The following 19 point defects in crystals that contain boron are listed with their maximum gap near the Fermi level, distance to the site's neighbours and change in volume per atom, as calculated with PBEsol in the program VASP.

```json
[
  {"crystal": "Al3InB2N6", "crystal structure": "P1", "defect": "16.7% O", "max. gap near the Fermi level (eV)": 1.382, "mean distance to neighbours (Å)": 1.6202, "change in volume (%)": 1.51},
  {"crystal": "Ga5BP6", "crystal structure": "P3m1", "defect": "C-doped, cell of 36 atoms", "max. gap near the Fermi level (eV)": 0.464, "mean distance to neighbours (Å)": 1.9852, "change in volume (%)": -3.04},
  {"crystal": "BAsO4", "crystal structure": "I-4", "defect": "P-doped, cell of 30 atoms", "max. gap near the Fermi level (eV)": 4.567, "mean distance to neighbours (Å)": 1.5428, "change in volume (%)": -1.55},
  {"crystal": "AlB2N3", "crystal structure": "I-4m2", "defect": "Si-doped, cell of 30 atoms", "max. gap near the Fermi level (eV)": 3.008, "mean distance to neighbours (Å)": 1.7509, "change in volume (%)": -0.68},
  {"crystal": "AlBO3", "crystal structure": "R-3c", "defect": "Zn-doped, cell of 40 atoms", "max. gap near the Fermi level (eV)": 5.242, "mean distance to neighbours (Å)": 1.7812, "change in volume (%)": 2.90},
  {"crystal": "In2B3N5", "crystal structure": "Imm2", "defect": "10% C", "max. gap near the Fermi level (eV)": 1.355, "mean distance to neighbours (Å)": 1.7003, "change in volume (%)": 0.60},
  {"crystal": "BaTiB2O6", "crystal structure": "R-3", "defect": "V-doped, cell of 40 atoms", "max. gap near the Fermi level (eV)": 1.592, "mean distance to neighbours (Å)": 1.9187, "change in volume (%)": -0.57},
  {"crystal": "GaB2N3", "crystal structure": "Imm2", "defect": "C-doped, cell of 30 atoms", "max. gap near the Fermi level (eV)": 2.548, "mean distance to neighbours (Å)": 1.6247, "change in volume (%)": 0.76},
  {"crystal": "Sr2BBrN2", "crystal structure": "R-3m", "defect": "O-doped, cell of 24 atoms", "max. gap near the Fermi level (eV)": 2.387, "mean distance to neighbours (Å)": 2.9455, "change in volume (%)": -3.58},
  {"crystal": "HfCdB2O6", "crystal structure": "R-3", "defect": "Bi-doped, cell of 40 atoms", "max. gap near the Fermi level (eV)": 3.601, "mean distance to neighbours (Å)": 2.4084, "change in volume (%)": 3.93},
  {"crystal": "Al3GaB2N6", "crystal structure": "Cm", "defect": "Sn-doped, cell of 36 atoms", "max. gap near the Fermi level (eV)": 2.335, "mean distance to neighbours (Å)": 2.0963, "change in volume (%)": 3.09},
  {"crystal": "Al3BAs4", "crystal structure": "Amm2", "defect": "Si-doped, cell of 32 atoms", "max. gap near the Fermi level (eV)": 0.304, "mean distance to neighbours (Å)": 2.4825, "change in volume (%)": 2.46},
  {"crystal": "KB3H3", "crystal structure": "Fm-3m", "defect": "Na-doped, cell of 56 atoms", "max. gap near the Fermi level (eV)": 4.850, "mean distance to neighbours (Å)": 3.0805, "change in volume (%)": -2.21},
  {"crystal": "AlBAs2", "crystal structure": "P-4m2", "defect": "8.33% Si", "max. gap near the Fermi level (eV)": 0.232, "mean distance to neighbours (Å)": 2.3545, "change in volume (%)": -0.51},
  {"crystal": "BaGaBH2O3", "crystal structure": "P6_3/m", "defect": "16.7% Ge", "max. gap near the Fermi level (eV)": 2.272, "mean distance to neighbours (Å)": 1.8015, "change in volume (%)": 3.88},
  {"crystal": "GaBO3", "crystal structure": "R-3c", "defect": "Mg-doped, cell of 40 atoms", "max. gap near the Fermi level (eV)": 4.275, "mean distance to neighbours (Å)": 2.0768, "change in volume (%)": 1.19},
  {"crystal": "CsBC7", "crystal structure": "Amm2", "defect": "14.3% P", "max. gap near the Fermi level (eV)": 0.309, "mean distance to neighbours (Å)": 1.7004, "change in volume (%)": 12.71},
  {"crystal": "BAs", "crystal structure": "zinc blende", "defect": "3.7% Te", "max. gap near the Fermi level (eV)": 1.036, "mean distance to neighbours (Å)": 2.2173, "change in volume (%)": 1.09},
  {"crystal": "Mg3B2O6", "crystal structure": "Pnnm", "defect": "Ca-doped, cell of 44 atoms", "max. gap near the Fermi level (eV)": 5.067, "mean distance to neighbours (Å)": 2.2672, "change in volume (%)": 2.05}
]
```

Knowing the maximum gap near the Fermi level of a crystal in this table says little about its change in volume per atom. Grouping the table shows a mean maximum gap near the Fermi level of 3.802 eV among the 7 crystals that contain oxygen and of 1.684 eV among the remainder.